The table gives volume per atom, minimum optical phonon frequency and maximum zone-centre phonon frequency without LO shift for 10 crystals of space group P2/m, calculated with SevenNet-l3i5 in SevenNet 0.13.0.

| crystal | volume per atom (Å³) | min. optical phonon at Γ (cm⁻¹) | max. phonon at Γ, no LO shift (cm⁻¹) |
|---|---|---|---|
| Al6CoCu4Ir | 13.8 | −66 | 456.38 |
| NbMo3 | 16.4 | 120 | 230.61 |
| AlCuSb4O12 | 11.8 | 70 | 625.33 |
| Al6CoCu4Rh | 13.7 | −58 | 455.45 |
| NaZnO4 | 11.3 | 98 | 1029.79 |
| Y4S3O3 | 18.6 | −144 | 449.91 |
| Ni2CuAgSn4 | 19.4 | 37 | 240.67 |
| HfTiTa2N4 | 10.8 | −87 | 535.72 |
| Y3Sc2AlN6 | 12.7 | 48 | 615.62 |
| HfIrRu2O8 | 11.3 | 80 | 742.05 |

The largest volume per atom is that of Ni2CuAgSn4, at 19.4 Å³, and the smallest is that of HfTiTa2N4, at 10.8 Å³. A higher maximum zone-centre phonon frequency without LO shift tends to go with a smaller volume per atom, with some exceptions.

The tendency fails for AlCuSb4O12 and HfTiTa2N4: maximum zone-centre phonon frequency without LO shift 625.33 cm⁻¹ against 535.72 cm⁻¹, volume per atom 11.8 Å³ against 10.8 Å³. The crystal with the higher maximum zone-centre phonon frequency without LO shift, AlCuSb4O12, has the larger volume per atom. Al6CoCu4Ir and Y4S3O3 match in maximum zone-centre phonon frequency without LO shift (456.38 cm⁻¹ against 449.91 cm⁻¹) but not in volume per atom (13.8 Å³ against 18.6 Å³).

Where the phonon table shows a negative frequency, the frequency is imaginary and the structure is not stable in this form.